# Films with (311) faces: density of states near the Fermi level and mean nearest-neighbour distance

Calculated with PBEsol in Quantum ESPRESSO, the density of states near the Fermi level and mean nearest-neighbour distance of 8 films with (311) faces are collected in the table below.

\begin{tabular}{lrrrr}
\hline
crystal & crystal structure & film & DOS within 0.2 eV of the Fermi level (states/eV per atom) & mean nearest-neighbour distance (Å) \\
\hline
Cu(311) & fcc & 9.7 Å & 0.327 & 2.4665 \\
Cu3Pt(311) & Cu3Au type & 6.6 Å & 0.420 & 2.4975 \\
Al2Pt(311) & antifluorite & 10.7 Å & 0.468 & 2.4882 \\
CoCu2(311) & fluorite & 4.9 Å & 1.002 & 2.3648 \\
Sr(311) & – & 8 Å, Sr at the surface & 1.494 & 3.9603 \\
Cu2Pd7(311) & – & 10 Å, Cu at the surface & 1.661 & 2.6083 \\
La(311) & fcc & 10.8 Å & 1.710 & 3.5192 \\
Pd(311) & – & 10 Å, Pd at the surface & 2.134 & 2.6867 \\
\hline
\end{tabular}

Density of states near the Fermi level ranges from 0.327 states/eV per atom for Cu(311) to 2.134 states/eV per atom for Pd(311). Where the density of states near the Fermi level is higher, the mean nearest-neighbour distance tends to be larger too.

Compared with Cu3Pt(311), CoCu2(311) has the higher density of states near the Fermi level (1.002 states/eV per atom against 0.420 states/eV per atom), yet its mean nearest-neighbour distance, at 2.3648 Å against 2.4975 Å, is smaller. Similarly, the density of states near the Fermi level of Pd(311) (2.134 states/eV per atom) is higher than that of Sr(311) (1.494 states/eV per atom), and yet the mean nearest-neighbour distance of Pd(311), 2.6867 Å, is smaller than the 3.9603 Å of Sr(311).